**Computed change in volume per atom, substitution energy and distance to the site's neighbours for a set of point defects in crystals that contain titanium**

This table gives calculated change in volume per atom, substitution energy and distance to the site's neighbours for 8 point defects in crystals that contain titanium. The method is PET-MAD-S 1.6, and the program is UPET 0.3.1.

| crystal | crystal structure | defect | change in volume (%) | substitution energy (eV) | mean distance to neighbours (Å) |
|---|---|---|---|---|---|
| TiMoN2 | P6_3/mmc | V-doped, cell of 32 atoms | −0.75 | −1.2 | 2.126 |
| TiMo7N8 | P3m1 | F-doped, cell of 32 atoms | 1.15 | −0.5 | 2.358 |
| TiC | rock salt | Hf-doped, cell of 32 atoms | 1.28 | 0.1 | 2.231 |
| Ti5Ga4 | P6_3/mcm | In-doped, cell of 36 atoms | 1.71 | 0.7 | 2.889 |
| TiTaSi2 | Immm | Sb-doped, cell of 32 atoms | 2.79 | 0.8 | 2.983 |
| Ti4C3 | R-3m | Hg-doped, cell of 28 atoms | 1.67 | 3.6 | 2.408 |
| Ti2AlN | P6_3/mmc | Pb-doped, cell of 32 atoms | 3.03 | 4.9 | 2.683 |
| TiN | rock salt | Sn-doped, cell of 32 atoms | 2.06 | 6.1 | 2.165 |

Crystals with a higher substitution energy mostly have a larger change in volume per atom as well. Hg-doped Ti4C3 and In-doped Ti5Ga4 go against the tendency. With 3.6 eV against 0.7 eV, the substitution energy of Hg-doped Ti4C3 is higher, while its change in volume per atom, 1.67 %, is smaller than that of In-doped Ti5Ga4, 1.71 %. Pb-doped Ti2AlN has the largest change in volume per atom in the table, 3.03 %, and V-doped TiMoN2 has the smallest, at −0.75 %. The energies below are for neutral defects, measured against the pure elements as the source and sink of atoms.